**Crystals of space group Cmmm that contain oxygen: band gap and density**

Using the unnamed code at the r2SCAN level, we obtained the band gap and density of 13 crystals of space group Cmmm that contain oxygen, as listed below. Only the mean atomic mass is derived from the formula, not from the calculations.

```
crystal      mean atomic mass (u)  band gap (eV)  density (g/cm³)
NbGaO4                      37.77           2.04              5.8
TiNb3O8                     37.88           0.00              5.5
NbOsO4                      57.86           0.00              8.5
BaZn3O4                     49.68           0.64              5.3
CrW2O9                      46.97           0.00              5.5
VGaO4                       30.78           0.70              5.2
SrNi2O3                     42.17           0.00              5.5
HfSnO4                      60.20           3.05              8.1
Ba3Zr2SnO9                  57.14           4.22              6.5
Hf4C3O                      95.75           0.00             12.9
Ba4MgZr5O15                 50.79           3.57              5.8
W2MoO9                      50.64           0.56              5.6
SbPO4                       36.12           0.00              5.6
```

No clear relation between band gap and mean atomic mass is apparent in this table. Separating the 3 crystals that contain barium from the rest gives mean band gaps of 2.81 eV and 0.64 eV, respectively.